Listed here are 7 crystals that contain hafnium with their band gaps. These are calculated values, obtained with PBE0@PBE in GPAW 26.7.0, not measurements. The crystal structures were relaxed beforehand with PBE, a different method from the one used for the values here. The mean atomic mass needs no calculation of this kind, since it is fixed by the formula of each crystal.

| crystal | structure | mean atomic mass (u) | band gap (eV) |
|---|---|---|---|
| ZrHfO4 | I4_1/a | 55.62 | 6.978 |
| ZrHf3O8 | P-4m2 | 62.89 | 7.098 |
| ZrHfS4 | Pmmn | 66.33 | 2.524 |
| NaLaHf2O6 | Amm2 | 61.49 | 6.382 |
| HfSnS4 | I4_1/a | 70.91 | 1.657 |
| HfGeTe4 | Cmc2_1 | 126.92 | 1.506 |
| HfTeO4 | Cmmm | 61.68 | 2.954 |

Broadly, the mean atomic mass moves against the band gap: a larger band gap mostly goes with a lower mean atomic mass. One exception is ZrHf3O8. Its band gap is larger than that of NaLaHf2O6 (7.098 eV against 6.382 eV), yet its mean atomic mass is higher (62.89 u against 61.49 u). The band gap ranges from 1.506 eV for HfGeTe4 to 7.098 eV for ZrHf3O8.